For 12 crystals with the spinel structure, we calculated the static permittivity and lattice parameter a with PBEsol, using VASP, and the results are collected in the table below.

| crystal | static relative permittivity | a (Å) |
|---|---|---|
| La2MgS4 | 15.0 | 11.5285 |
| Y2MgS4 | 13.1 | 11.0449 |
| ZnAl2Se4 | 12.8 | 10.5569 |
| MgAl2S4 | 10.4 | 10.1523 |
| ZnAl2S4 | 11.0 | 9.9750 |
| MgIn2O4 | 9.4 | 8.9532 |
| HfZn2O4 | 12.5 | 8.6481 |
| Mg2TiO4 | 9.8 | 8.3769 |
| ZrSi2N4 | 17.5 | 8.2386 |
| ZnAl2O4 | 8.8 | 8.0975 |
| Ge2SiN4 | 15.6 | 8.0727 |
| Si2GeN4 | 12.5 | 7.8957 |

No clear connection between the static permittivity and the lattice parameter a emerges from these values. Going down the group in the series ZnAl2O4 8.8, ZnAl2S4 11.0, ZnAl2Se4 12.8, each replacement raises the static permittivity. Of the entries, 3 crystals contain silicon, and their mean static permittivity is 15.2, whereas the remaining crystals average 11.4.